Crystals that contain potassium: elastic constant C11 and density of states near the Fermi level

Using VASP and PBEsol, the elastic constant C11 and density of states near the Fermi level were calculated for 8 crystals that contain potassium. The results are tabulated below.

| crystal | C11 (GPa) | DOS within 0.2 eV of the Fermi level (states/eV per atom) |
|---|---|---|
| KIn2TlC2 (P-6m2) | 128.70 | 0.2 |
| KFeF3 (cubic perovskite) | 131.78 | 0.8 |
| KO2 (I4/mmm) | 42.61 | 1.6 |
| KHgCl3 (cubic perovskite) | 55.83 | 0.1 |
| KBiO3 (cubic perovskite) | 245.29 | 0.4 |
| KTaSe3 (cubic perovskite) | 151.29 | 0.4 |
| KAgMo2C2 (P-6m2) | 187.26 | 0.6 |
| KMg2Ga (F-43m) | 31.71 | 0.6 |

The highest elastic constant C11 in the table belongs to KBiO3 (245.29 GPa), and the lowest to KMg2Ga (31.71 GPa). No clear relation between the elastic constant C11 and the density of states near the Fermi level is apparent in this table.